Calculated Fermi velocity and maximum atomic spin moment for crystals with the Heusler structure

In this example, GPAW and LDA were used to calculate the Fermi velocity and maximum atomic spin moment for 17 crystals with the Heusler structure, and the results are collected in the table below. One detail to keep in mind is that the crystal structures were relaxed with PBEsol before these calculations were made.

| crystal | mean Fermi velocity (×10⁵ m/s) | max. spin moment of an atom (μB) |
|---|---|---|
| MnAlFe2 | 1.06 | 2.0 |
| MnAlCo2 | 1.49 | 2.5 |
| VCo2Ge | 1.59 | 0.8 |
| CoNi2Rh | 1.91 | 1.7 |
| VNi2Sn | 2.08 | 0.5 |
| CoNi2Si | 2.14 | 0.9 |
| Ni2MoSn | 2.20 | 0.3 |
| GaFe2Co | 2.30 | 1.8 |
| NiPt2Ru | 2.52 | 1.0 |
| NiAg2Ru | 2.57 | 1.4 |
| FeOs2Sn | 2.69 | 2.7 |
| GaFe2Au | 3.02 | 2.1 |
| MnNi2Si | 3.74 | 3.0 |
| MnNi2Sn | 4.22 | 3.3 |
| AlFeCo2 | 4.95 | 2.6 |
| MnCo2Pb | 5.11 | 3.1 |
| MnAg2Sn | 6.53 | 3.7 |

- One trend stands out: when the Fermi velocity is higher, the maximum atomic spin moment is in most cases larger too.
- Not every pair follows it. Compare Ni2MoSn and MnAlFe2: the Fermi velocity of Ni2MoSn is 2.20 ×10⁵ m/s, that of MnAlFe2 is 1.06 ×10⁵ m/s, but for the maximum atomic spin moment we find 0.3 μB for Ni2MoSn and 2.0 μB for MnAlFe2, so the maximum atomic spin moment of Ni2MoSn is smaller.
- For a further exception, take NiPt2Ru and MnAlCo2. You would expect NiPt2Ru, with the higher Fermi velocity of 2.52 ×10⁵ m/s against 1.49 ×10⁵ m/s, to follow the trend. Its maximum atomic spin moment, however, is smaller: 1.0 μB for NiPt2Ru compared with 2.5 μB for MnAlCo2.
- Looking down the column, MnAg2Sn has the largest maximum atomic spin moment in the table (3.7 μB), while Ni2MoSn has the smallest (0.3 μB).